### Notes on maximum atomic spin moment and gap between filled and empty levels of point defects in crystals that contain potassium

For 7 point defects in crystals that contain potassium I calculated the maximum atomic spin moment and gap between filled and empty levels with PBE0@PBE, using GPAW. The results are in the table. Structure relaxation was done earlier, with PBEsol.

```
crystal	crystal structure	defect	max. spin moment of an atom (μB)	gap between filled and empty levels (eV)
CsKAs2F12	P-1	25% Si	0.14	1.849
RbKAl2F8	Cmmm	Ge-doped, cell of 24 atoms	0.32	2.316
RbKNb2O6	Amm2	8.33% N	0.25	2.848
KAlF4	P4/mbm	F interstitial, cell of 25 atoms	0.46	4.457
KReO4	I4_1/a	H interstitial, cell of 25 atoms	0.58	2.819
RbKAs2F12	P-1	Ge-doped, cell of 32 atoms	0.12	1.560
K2Se3	Cc	As-doped, cell of 30 atoms	0.19	1.516
```

I get the largest gap between filled and empty levels for the F interstitial in KAlF4, at 4.457 eV, and the smallest gap between filled and empty levels for As-doped K2Se3, at 1.516 eV. Sorting by maximum atomic spin moment roughly sorts by gap between filled and empty levels too, since larger maximum atomic spin moments tend to come with larger gaps between filled and empty levels. I note Ge-doped RbKAl2F8 against RbKNb2O6 with 8.33% N as an exception: the maximum atomic spin moment is 0.32 μB vs. 0.25 μB, so the maximum atomic spin moment of Ge-doped RbKAl2F8 is larger, while its gap between filled and empty levels, 2.316 eV, is smaller than the 2.848 eV I get for RbKNb2O6 with 8.33% N.